## Calculated volume per atom and density of crystals with the wurtzite structure

Below you will find 7 crystals with the wurtzite structure, together with their volume per atom and density. These numbers were calculated using GPAW 26.7.0 and BP86. The mean atomic mass is included for comparison. It follows from the formula rather than from the calculations.

```
crystal  volume per atom (Å³)  density (g/cm³)  mean atomic mass (u)
SiC                      10.6             3.14                    20
AlN                      10.7             3.18                    20
ZnO                      12.2             5.53                    41
GaP                      21.3             3.92                    50
GaAs                     24.2             4.95                    72
CdS                      26.0             4.61                    72
InAs                     29.7             5.31                    95
```

Broadly speaking, where the mean atomic mass is higher, the volume per atom is larger as well.